**Maximum zone-centre phonon frequency without LO shift, Debye temperature and shear modulus of crystals of two elements**

Below are 9 crystals of two elements with their maximum zone-centre phonon frequency without LO shift, Debye temperature and shear modulus. We computed them with r2SCAN, using GPAW 26.7.0.

\begin{tabular}{lrrrr}
\hline
crystal & structure & max. phonon at Γ, no LO shift (cm⁻¹) & elastic Debye temperature (K) & shear modulus (GPa) \\
\hline
AlN & rock salt & 458.1 & 1222.63 & 234.45 \\
VB2 & P6/mmm & 927.4 & 1149.47 & 249.48 \\
TiAl & P4/mmm & 318.0 & 586.71 & 77.83 \\
WMo & CsCl type & 184.0 & 412.70 & 142.87 \\
LuAl2 & cubic Laves & 431.7 & 403.54 & 71.69 \\
AlIr & CsCl type & 294.0 & 391.01 & 105.29 \\
PdS & P4\_2/mmc & 410.0 & 237.88 & 21.47 \\
LiHg & CsCl type & 261.4 & 175.11 & 18.24 \\
CuBr & zinc blende & 135.5 & 169.54 & 10.63 \\
\hline
\end{tabular}

A higher maximum zone-centre phonon frequency without LO shift tends to go with a higher Debye temperature. PdS and WMo break the trend. With 410.0 cm⁻¹, the maximum zone-centre phonon frequency without LO shift of PdS is higher than the 184.0 cm⁻¹ of WMo. The Debye temperature of PdS is lower, though: 237.88 K against 412.70 K. VB2 has the highest maximum zone-centre phonon frequency without LO shift, at 927.4 cm⁻¹. CuBr has the lowest maximum zone-centre phonon frequency without LO shift, at 135.5 cm⁻¹.